Silicon-doped crystals: change in volume per atom and substitution energy

The following table gives the change in volume per atom and substitution energy of 9 silicon-doped crystals, as calculated with PBEsol in VASP.

```
crystal	crystal structure	defect	change in volume (%)	substitution energy (eV)
In5BP2N4	P3m1	Si-doped, cell of 36 atoms	-2.050	-0.944
YSc3InN5	R3m	Si-doped, cell of 30 atoms	4.400	5.927
Al2InN3	P3m1	Si-doped, cell of 36 atoms	-0.454	1.399
Cu3AsS4	P-43m	Si-doped, cell of 32 atoms	-1.100	-1.821
GaP	R-3m	Si-doped, +0.75% biaxial strain in the (0001) plane, cell of 28 atoms	0.424	1.133
GaInP2	P-4m2	Si-doped, cell of 32 atoms	0.434	1.605
AlGaIn2Sb3As	Amm2	Si-doped, cell of 32 atoms	0.113	1.127
TiNbAl2Ru4	P4/mmm	Si-doped, cell of 32 atoms	-0.486	-0.630
Al7Te10	R32	Si-doped, cell of 34 atoms	-0.763	1.667
```

The highest substitution energy in the table was found for Si-doped YSc3InN5 (5.927 eV), the lowest for Si-doped Cu3AsS4 (-1.821 eV). The change in volume per atom and the substitution energy tended to rise together: where the change in volume per atom was larger, the substitution energy was usually higher as well. A comparison of Si-doped GaP and Si-doped Al7Te10 gave a contrary result: Si-doped GaP had a larger change in volume per atom (0.424 %, against -0.763 % for Si-doped Al7Te10), but its substitution energy was lower (1.133 eV, against 1.667 eV).

The defect energies were calculated for neutral defects, with atoms exchanged against the pure elements.